## Computed Young's modulus, band gap and Poisson's ratio for crystals of space group Cm

Let me start with what is in the table: 18 crystals of space group Cm and their Young's modulus, band gap and Poisson's ratio, each value from an unnamed-code calculation with PBEsol.

```
crystal        Young's modulus (GPa)  band gap (eV)  Poisson's ratio
Zr4SiGe7                       202.4            0.0            0.222
YSc4InN6                       322.1            0.6            0.226
Sc3AlGaN5                      343.6            0.6            0.233
NbW2CN2                        616.5            0.0            0.233
Si2C                           219.6            0.0            0.240
Na2LiSc3N3Cl3                  100.5            3.4            0.242
Si7Ge4C                        141.1            0.0            0.243
Y2ScInN4                       260.0            0.9            0.252
Ga3InN4                        223.1            1.0            0.282
In4SbP3                         72.7            0.0            0.294
Mg2ZrTi3O10                    180.1            3.0            0.317
Mg2Zr3TiO10                    161.2            3.4            0.324
TaAg3Pt                        165.3            0.0            0.339
ScAlO3                         150.0            3.2            0.346
Mg2ZnHgTeS3                     49.8            1.3            0.350
ZnHg3Te2Se2                     43.1            0.0            0.351
Y2ScBN4                         60.8            1.7            0.379
Ca5MgSe6                        15.4            2.9            0.429
```

Nothing in the table has a Poisson's ratio above that of Ca5MgSe6, 0.429, or below that of Zr4SiGe7, 0.222. As a rough rule in this table, a higher Poisson's ratio goes along with a lower Young's modulus, with some exceptions. Not every pair fits. With 0.317, Mg2ZrTi3O10 has a higher Poisson's ratio than Na2LiSc3N3Cl3 (0.242), and still its Young's modulus of 180.1 GPa is higher than that of Na2LiSc3N3Cl3, 100.5 GPa. A further pair goes against the trend. Comparing Y2ScInN4 with Zr4SiGe7, the Poisson's ratio is 0.252 against 0.222, so Y2ScInN4 has the higher Poisson's ratio, while its Young's modulus comes out higher: 260.0 GPa against 202.4 GPa. On average, the 4 crystals that contain magnesium come to a Poisson's ratio of 0.355, while the remaining crystals average 0.277.